## Crystals of space group P2/m compared by Poisson's ratio, volume per atom and minimum optical phonon frequency

Calculations with SevenNet-0, run in SevenNet, provide the Poisson's ratio, volume per atom and minimum optical phonon frequency of the 12 crystals of space group P2/m in the table below.

| crystal | Poisson's ratio | volume per atom (Å³) | min. optical phonon at Γ (cm⁻¹) |
|---|---|---|---|
| TiV3O8 | 0.366 | 10.409 | -103 |
| FeCo3 | 0.177 | 10.577 | 98 |
| Mg3HgO4 | 0.358 | 11.131 | -79 |
| Hf2GeSnO8 | 0.293 | 11.921 | 80 |
| TaNb3O8 | 0.348 | 12.206 | 59 |
| MnNi2Pt | 0.354 | 12.814 | 38 |
| Al5CoCu3 | 0.357 | 15.463 | -101 |
| TaW2Mo | 0.420 | 16.609 | 75 |
| NbW3 | 0.431 | 16.621 | 71 |
| ZrTaW2 | 0.454 | 18.140 | 50 |
| La4SeSO4 | 0.295 | 20.420 | 83 |
| Ge6SeS5 | 0.291 | 21.042 | -148 |

In this table, the Poisson's ratio and the minimum optical phonon frequency show no clear relation. The 3 crystals that contain tungsten have a mean Poisson's ratio of 0.435, the others a mean of 0.315. Of all entries, ZrTaW2 has the highest Poisson's ratio, at 0.454, and FeCo3 the lowest Poisson's ratio, at 0.177. Where the table gives a negative frequency, the mode is in fact imaginary. The structure then does not sit at a stable point in this form.